# Computed values of density and mean nearest-neighbour distance for crystals of two elements

The density and mean nearest-neighbour distance of 10 crystals of two elements were calculated with LDA by means of Quantum ESPRESSO. The values are reported in the table below.

| crystal | density (g/cm³) | mean nearest-neighbour distance (Å) |
|---|---|---|
| LaSb (rock salt) | 6.60 | 3.2001 |
| YSb (rock salt) | 6.29 | 3.0298 |
| ZrW2 (cubic Laves) | 14.34 | 2.8114 |
| ZnAg3 (C2/m) | 10.50 | 2.7124 |
| Sb2S3 (R-3m) | 4.96 | 2.6887 |
| Si3Sn (P-4m2) | 3.71 | 2.4149 |
| BSb (P6_3/mmc) | 4.93 | 2.1222 |
| MoB (I4_1/amd) | 8.87 | 2.0693 |
| VO (Pm-3m) | 5.87 | 1.9216 |
| RuO2 (rutile) | 7.31 | 1.9201 |

Of all entries, the density of ZrW2 is the highest, with 14.34 g/cm³. The density of Si3Sn is the lowest, with 3.71 g/cm³. No clear relation between the density and the mean nearest-neighbour distance can be discerned in this table. A mean density of 5.70 g/cm³ is obtained for the 4 crystals that contain antimony, as compared with 8.43 g/cm³ for the others. A nearly equal density is found for Sb2S3 (4.96 g/cm³) and BSb (4.93 g/cm³), whereas the mean nearest-neighbour distance is 2.6887 Å for the former and 2.1222 Å for the latter.